Listed below are 12 crystals of two elements together with their maximum zone-centre phonon frequency without LO shift, Fermi velocity and density of states near the Fermi level. The values come from optPBE-vdW calculations performed in VASP.

| crystal | structure | max. phonon at Γ, no LO shift (cm⁻¹) | mean Fermi velocity (×10⁵ m/s) | DOS within 0.2 eV of the Fermi level (states/eV per atom) |
|---|---|---|---|---|
| ZrN | rock salt | 475.6 | 9.92 | 0.3 |
| TaS2 | R3m | 385.6 | 2.46 | 0.8 |
| Mn2Al | I4/mmm | 368.2 | 2.07 | 1.0 |
| NiSi2 | fluorite | 299.6 | 7.11 | 0.3 |
| FeNi | P4/mmm | 281.1 | 4.43 | 0.6 |
| VW | Fd-3m | 279.0 | 4.98 | 0.9 |
| NbSe2 | R3m | 267.8 | 2.17 | 1.0 |
| NbW | Fd-3m | 243.7 | 7.31 | 0.7 |
| MnIn2 | P4/mmm | 226.3 | 4.42 | 0.6 |
| NbTe2 | R3m | 223.2 | 2.35 | 1.0 |
| TaW | Fd-3m | 190.1 | 6.51 | 0.7 |
| SnSe2 | R3m | 185.5 | 5.90 | 0.4 |

Of all entries, ZrN shows the highest maximum zone-centre phonon frequency without LO shift (475.6 cm⁻¹). At the other end stands SnSe2, with 185.5 cm⁻¹. The densities of states near the Fermi level and maximum zone-centre phonon frequencies without LO shift listed here do not follow each other in any evident way. Going down the group, the maximum zone-centre phonon frequency without LO shift falls with every step (VW 279.0 cm⁻¹, NbW 243.7 cm⁻¹, TaW 190.1 cm⁻¹).